## Point defects in crystals that contain indium: maximum gap near the Fermi level and distance to the site's neighbours

For 8 point defects in crystals that contain indium, the table gives the maximum gap near the Fermi level and distance to the site's neighbours obtained from r2SCAN calculations in VASP.

```
crystal     crystal structure                      defect  max. gap near the Fermi level (eV)  mean distance to neighbours (Å)
AlInCu2O4                R-3m  Ge-doped, cell of 32 atoms                                 0.4                           2.0919
ScInO3                    R-3                    12.5% Sn                                 3.3                           2.1524
AlInAsP                  Pmm2  Si-doped, cell of 32 atoms                                 1.4                           2.3806
AlGaIn2As4               P3m1  Zn-doped, cell of 32 atoms                                 0.4                           2.4848
In2AsP                    R3m  Ge-doped, cell of 28 atoms                                 0.4                           2.4876
Al2GaIn2P5                 Cm  Mg-doped, cell of 30 atoms                                 1.9                           2.5043
In2SbI                      –             11.1% Se, sheet                                 0.8                           2.7213
In3AsP2                  Pmm2  Se-doped, cell of 24 atoms                                 0.5                           2.7400
```

Of all entries, Se-doped In3AsP2 shows the largest distance to the site's neighbours and Ge-doped AlInCu2O4 the smallest, with 2.7400 Å and 2.0919 Å respectively. Across this set, the maximum gap near the Fermi level does not follow the distance to the site's neighbours in any clear way. Consider Zn-doped AlGaIn2As4 and Mg-doped Al2GaIn2P5: the distances to the site's neighbours are nearly equal, 2.4848 Å and 2.5043 Å, but the maximum gaps near the Fermi level are 0.4 eV and 1.9 eV.